LDA calculations performed in SIESTA provide the elastic constant C12 and Debye temperature of the 14 crystals that contain indium collected here. The mean atomic mass is included for reference. It is derived from the formula rather than from the calculations.

```
crystal     structure  mean atomic mass (u)  C12 (GPa)  elastic Debye temperature (K)
InCuO2       P6_3/mmc                    53       88.0                         312.02
GaInP2            R3m                    62       46.4                         353.44
LiInSe2          P3m1                    70       34.1                         190.41
Cs2InAgCl6      Fm-3m                    70       25.2                         211.94
Ga2InAs2P        P3m1                    73       43.8                         318.78
In3AsN2         I-4m2                    75       77.7                         266.16
In2AsP            R3m                    84       44.2                         268.58
In3As2P         I-4m2                    88       31.1                         259.80
Al2InSb3        I-4m2                    89       24.4                         254.66
InAgSe2         I-42d                    95       60.0                         172.35
In4Sb3P         P-43m                   107       40.7                         211.64
In3AuP2Te2      P-4m2                   107       42.8                         194.79
In4Pt           Im-3m                   131       61.8                         210.07
In2BiSb         P-4m2                   140       24.8                         167.70
```

A higher mean atomic mass is, for most entries, accompanied by a lower Debye temperature. Compared with LiInSe2, Al2InSb3 combines a higher mean atomic mass (89 u versus 70 u) with a higher Debye temperature (254.66 K versus 190.41 K), contrary to the tendency stated above. Averaged over the 4 crystals that contain arsenic, the Debye temperature is 278.33 K. For the remaining crystals the mean is 227.90 K. GaInP2 and In2BiSb mark the two ends of the Debye temperature range, at 353.44 K and 167.70 K respectively.